# Surface energy and mean nearest-neighbour distance of films that contain molybdenum

Below are 12 films that contain molybdenum. For each, surface energy and mean nearest-neighbour distance were computed with LDA in GPAW 26.7.0.

```
crystal        crystal structure    film  surface energy (J/m²)  mean nearest-neighbour distance (Å)
Nb2W3Mo2(100)               C2/m   9.9 Å                  3.527                                2.654
Nb2W2Mo(100)                C2/m  19.4 Å                  3.118                                2.643
WMo(100)                    Cmmm  10.9 Å                  4.095                                2.640
NbMo(110)               I4_1/amd   9.0 Å                  2.899                                2.639
WMo2(010)                   Cmmm   6.6 Å                  3.514                                2.633
TiMo(110)                   C2/m   9.8 Å                  2.760                                2.540
MoSi2(001)                I4/mmm  11.7 Å                  2.670                                2.527
NbMoAs2(100)                Imm2   5.0 Å                  1.910                                2.483
TiMoSi4(110)                F222   6.0 Å                  2.719                                2.429
MoP(11-20)               WC type   9.6 Å                  2.874                                2.391
MoO2(001)               P4_2/mnm   4.0 Å                  1.918                                1.898
WMoC2S2(010)                  Cm   5.6 Å                  0.114                                1.891
```

Mean nearest-neighbour distance and surface energy go together, as a rule. A larger mean nearest-neighbour distance mostly comes with a higher surface energy. MoSi2(001) breaks the tendency. With 2.527 Å, its mean nearest-neighbour distance is larger than the 2.391 Å of MoP(11-20). Its surface energy of 2.670 J/m² is lower than the 2.874 J/m² of MoP(11-20).